### Computed density and lattice parameter a of crystals of space group Cc that contain antimony

The table gives density and lattice parameter a of 6 crystals of space group Cc that contain antimony. These are calculated values, obtained with LDA in CP2K. Note on the mass column: it is taken from the formula and was not calculated.

```
crystal   density (g/cm³)   a (Å)  mean atomic mass (u)
ZnSnSbP             5.489   8.334                  84.2
AlInBSb3            5.556   7.279                  86.3
BiSbS3              6.026   9.755                  85.4
BiSbSe3             7.101  10.354                 113.5
BiSbTe3             7.346  11.173                 142.7
BiSbN2O             8.009  10.712                  75.0
```

The trend is positive. Crystals whose density is higher usually show a larger lattice parameter a. An exception: AlInBSb3 has a higher density than ZnSnSbP (5.556 g/cm³, 5.489 g/cm³), but a smaller lattice parameter a (7.279 Å, 8.334 Å). Moving down the group in BiSbS3 9.755 Å, BiSbSe3 10.354 Å, BiSbTe3 11.173 Å, the lattice parameter a increases every time. BiSbTe3 has the largest lattice parameter a in the table, at 11.173 Å. AlInBSb3 has the smallest, at 7.279 Å. Expect slightly small volumes from LDA, and so slightly high densities. Whether each of these crystals can actually be made is not shown by these calculations. Some are known only on paper.